Computed mean nearest-neighbour distance and band gap of films with (111) faces

The table below lists the mean nearest-neighbour distance and band gap of 8 films with (111) faces, all calculated with PBEsol in CP2K.

```
crystal        crystal structure                     film  mean nearest-neighbour distance (Å)  band gap (eV)
BaCl2(111)              fluorite                   12.5 Å                               3.1553            5.3
SrF2(111)               fluorite                   13.3 Å                               2.4872            6.5
Rh2Ru3(111)                    –  11 Å, Rh at the surface                               2.6451            0.0
Ca2Si(111)          antifluorite                   16.6 Å                               3.0753            0.6
Ru(111)                      fcc                   15.2 Å                               2.6227            0.0
Rb2PdCl6(111)              Fm-3m                   22.8 Å                               2.5792            1.1
Cu2Ru3(111)                    –  11 Å, Cu at the surface                               2.6299            0.0
CaCl2(111)              fluorite                   11.5 Å                               2.8854            5.1
```

Looking at the mean nearest-neighbour distance, the values span from 2.4872 Å for SrF2(111) to 3.1553 Å for BaCl2(111). The band gap does not follow the mean nearest-neighbour distance in any recognisable pattern across this set.